With VASP, the mean nearest-neighbour distance and density of states near the Fermi level were computed at the PBE level for 19 crystals that contain copper, which are collected in the following table.

| crystal | structure | mean nearest-neighbour distance (Å) | DOS within 0.2 eV of the Fermi level (states/eV per atom) |
|---|---|---|---|
| AlCuPt | Ima2 | 2.47 | 0.23 |
| Li2Cu2MoS4 | I-42m | 2.35 | 0.32 |
| Al3CuTe2S3 | P-62m | 2.34 | 0.22 |
| Ta2Al5Cu | P4/mmm | 2.71 | 0.51 |
| NiCuMo | P3m1 | 2.57 | 1.13 |
| ZnNiCuPt | Pmm2 | 2.60 | 0.62 |
| Al4CuRh | Cmmm | 2.54 | 0.41 |
| CoCuAg2 | R3m | 2.64 | 0.71 |
| Co2NiCu4Pt | P4mm | 2.53 | 0.75 |
| MgCuO2 | P-6m2 | 2.03 | 0.47 |
| Li4FeCuO4 | P2/m | 1.94 | 0.21 |
| CuAg2Sb | Pmm2 | 2.85 | 0.27 |
| Cu6RhIr | P-6m2 | 2.60 | 0.91 |
| CaCu2PbSe4 | P4/mmm | 2.64 | 0.32 |
| Cs2AlCuI6 | P4/mmm | 3.06 | 0.14 |
| Al3CuPtRh | P4mm | 2.61 | 0.37 |
| GaCuSi | P4/nmm | 2.49 | 0.29 |
| TiAlCu2 | P4mm | 2.57 | 0.65 |
| AlCoCuIr | F-43m | 2.55 | 1.06 |

Within this set of crystals, the mean nearest-neighbour distance cannot be inferred from the density of states near the Fermi level, since no clear connection between the two is present. Of all entries, NiCuMo has the highest density of states near the Fermi level, at 1.13 states/eV per atom, and Cs2AlCuI6 the lowest, at 0.14 states/eV per atom.